Point defects in crystals that contain indium: calculated distance to the site's neighbours, density of states near the Fermi level and change in volume per atom

For 11 point defects in crystals that contain indium, the distance to the site's neighbours, density of states near the Fermi level and change in volume per atom were calculated with PBEsol using GPAW, and the results are given below.

| crystal | crystal structure | defect | mean distance to neighbours (Å) | DOS within 0.4 eV of the Fermi level (states/eV per atom) | change in volume (%) |
|---|---|---|---|---|---|
| Ga2InSbAs2 | P3m1 | 12.5% Cd | 2.6745 | 0.121 | 0.99 |
| InB3P4 | P-4m2 | 6.25% Se | 2.1640 | 0.166 | 1.27 |
| InAuTe2 | R3m | 25% Si | 2.7025 | 0.283 | -1.96 |
| KGa2In2 | I4/mmm | 25% Al | 2.7861 | 0.310 | 1.09 |
| In2Cu3Pd3 | Pmm2 | 16.7% Au | 2.7424 | 0.317 | 2.50 |
| Mg2In | P-62m | 16.7% Au | 3.0300 | 0.365 | -4.02 |
| InBi | P4/nmm | 12.5% Sn | 3.1444 | 0.393 | -1.77 |
| InSb | I-4m2 | 25% Sn, −0.8% biaxial strain in the (001) plane | 3.0542 | 0.413 | 0.54 |
| Al3InAs4 | I4/mmm | Cd-doped, cell of 32 atoms | 2.7593 | 0.422 | 0.92 |
| InTl | R-3m | 25% Cd | 3.3175 | 0.433 | -3.29 |
| In3AsP2 | P-3m1 | 16.7% Cd | 2.7546 | 0.464 | -0.87 |

The density of states near the Fermi level generally follows the distance to the site's neighbours: a larger distance to the site's neighbours mostly comes with a higher density of states near the Fermi level. The tendency does not hold for InBi with 12.5% Sn and In3AsP2 with 16.7% Cd. With 3.1444 Å against 2.7546 Å, InBi with 12.5% Sn leads in distance to the site's neighbours, while its density of states near the Fermi level of 0.393 states/eV per atom is lower than the 0.464 states/eV per atom of In3AsP2 with 16.7% Cd.

Mg2In with 16.7% Au and Cd-doped Al3InAs4 also break the tendency: Mg2In with 16.7% Au has the larger distance to the site's neighbours, 3.0300 Å compared with 2.7593 Å, while its density of states near the Fermi level of 0.365 states/eV per atom is lower than the 0.422 states/eV per atom of Cd-doped Al3InAs4. The highest density of states near the Fermi level in the table belongs to In3AsP2 with 16.7% Cd (0.464 states/eV per atom), the lowest to Ga2InSbAs2 with 12.5% Cd (0.121 states/eV per atom). Ga2InSbAs2 with 12.5% Cd and InAuTe2 with 25% Si have nearly the same distance to the site's neighbours, 2.6745 Å and 2.7025 Å, but clearly different density of states near the Fermi level: 0.121 states/eV per atom against 0.283 states/eV per atom.